Listed are 7 crystals that contain lead with their effective electron mass, longitudinal speed of sound, elastic constant C44 and density, as calculated in VASP 6.6.1 with PBE.

```
crystal          structure  electron mass (mₑ)  longitudinal speed of sound (km/s)  C44 (GPa)  density (g/cm³)
CaPbTe2             P4/mmm                0.14                                 3.3      13.51              6.1
CsPbI3    cubic perovskite                0.18                                 2.3       3.47              4.5
Si2PbN4              I-42d                0.27                                 6.6     120.94              6.3
Si9Pb                  I-4                0.27                                 6.6      65.20              3.5
TaPbAsO6              P312                0.52                                 4.7      34.87              7.3
CaPbF4                R-3m                0.60                                 4.4      34.21              5.6
NbPbAsO6              P312                0.61                                 5.0      34.41              6.1
```

Where the elastic constant C44 was higher, the longitudinal speed of sound was mostly higher too. The comparison of TaPbAsO6 with NbPbAsO6 ran the other way. With 34.87 GPa against 34.41 GPa, TaPbAsO6 had the higher elastic constant C44, yet its longitudinal speed of sound of 4.7 km/s was lower than the 5.0 km/s of NbPbAsO6.